### Table of minimum direct gap, density, effective electron mass and volume per atom for crystals that contain selenium

I calculated the minimum direct gap, density, effective electron mass and volume per atom of 19 crystals that contain selenium with PBEsol, using SIESTA 5.4.2, and collect the results in the table below.

| crystal | minimum direct gap (eV) | density (g/cm³) | electron mass (mₑ) | volume per atom (Å³) |
|---|---|---|---|---|
| Mg3SeS2 (P-6m2) | 2.08 | 3.141 | 0.5 | 19.035 |
| MgZnSe2 (R-3m) | 0.80 | 5.224 | 0.2 | 19.679 |
| Mg2Zn2SeS3 (P3m1) | 1.93 | 3.369 | 0.2 | 21.846 |
| Zn3HgSe2S2 (P3m1) | 0.90 | 5.789 | 0.1 | 22.188 |
| Zn4TeSeS2 (P-4m2) | 1.06 | 4.899 | 0.1 | 22.550 |
| Zn4PbSeS4 (R3m) | 1.30 | 4.952 | 1.0 | 22.665 |
| MgZn5Se6 (P3m1) | 1.46 | 4.844 | 0.1 | 23.567 |
| Na2YSe2F (Cmmm) | 1.56 | 3.647 | 0.4 | 23.667 |
| Ca3SeS2 (P-6m2) | 2.51 | 3.070 | 0.6 | 23.736 |
| Mg5Se2S3 (R3m) | 2.63 | 2.548 | 0.2 | 24.482 |
| MgZnSe2 (Cm) | 1.98 | 4.141 | 0.1 | 24.828 |
| SiSe2 (P4_12_12) | 2.02 | 4.053 | 0.5 | 25.405 |
| Mg4TeSeS2 (P-4m2) | 1.83 | 2.890 | 0.2 | 26.424 |
| Cs2TiCu2Se4 (P4_2/mcm) | 1.67 | 5.255 | 0.8 | 26.567 |
| NaSbTeSe (R3m) | 1.22 | 5.129 | 0.1 | 28.434 |
| Mg3Cd2Te2Se3 (R3m) | 0.64 | 4.380 | 0.1 | 29.944 |
| CdPbSe2 (P3m1) | 1.69 | 5.965 | 0.3 | 33.233 |
| HgPbSe2 (P3m1) | 0.88 | 6.945 | 0.2 | 33.816 |
| K2Se (antifluorite) | 2.43 | 2.400 | 0.3 | 36.249 |

As a rule, though not without exception, a crystal with a larger minimum direct gap has a lower density here. I find a departure from this tendency in CdPbSe2 and Mg3Cd2Te2Se3. The minimum direct gap is 1.69 eV for CdPbSe2 and 0.64 eV for Mg3Cd2Te2Se3, so it is larger for CdPbSe2, yet the density of CdPbSe2, 5.965 g/cm³, is higher than the 4.380 g/cm³ of Mg3Cd2Te2Se3. A further exception is found for Cs2TiCu2Se4 and Zn4TeSeS2: Cs2TiCu2Se4 has the larger minimum direct gap (1.67 eV against 1.06 eV), yet its density of 5.255 g/cm³ is higher than the 4.899 g/cm³ of Zn4TeSeS2. At 6.945 g/cm³, the density of HgPbSe2 is the highest in the table. The lowest density, 2.400 g/cm³, belongs to K2Se. I find a mean density of 5.954 g/cm³ for the 3 crystals that contain lead, and of 4.049 g/cm³ for the rest.